This entry collects band gap, maximum zone-centre phonon frequency without LO shift, lattice parameter c and minimum optical phonon frequency of 6 crystals of space group P2_12_12_1 that contain oxygen, each obtained with PBEsol in the unnamed plane-wave code.

```
crystal  band gap (eV)  max. phonon at Γ, no LO shift (cm⁻¹)  c (Å)  min. optical phonon at Γ (cm⁻¹)
Rb2PbO2            2.4                                517.40  11.24                            25.68
Li2PbO2            1.9                                575.61   8.50                            36.54
Na2PbO2            2.2                                528.62   9.82                            38.06
SeO2               3.2                                925.95   7.93                            52.27
TeO2               2.9                                776.09   8.57                            56.38
Na2GeO2            2.6                                671.57   9.30                            65.45
```

The lattice parameter c of Rb2PbO2, 11.24 Å, is the largest lattice parameter c listed, while that of SeO2, 7.93 Å, is the smallest lattice parameter c. A higher maximum zone-centre phonon frequency without LO shift generally goes with a smaller lattice parameter c across these crystals. The tendency does not hold for TeO2 and Li2PbO2. With a higher maximum zone-centre phonon frequency without LO shift (776.09 cm⁻¹ against 575.61 cm⁻¹), TeO2 still has a larger lattice parameter c (8.57 Å against 8.50 Å). The 3 crystals that contain lead have a mean lattice parameter c of 9.85 Å, the others one of 8.60 Å.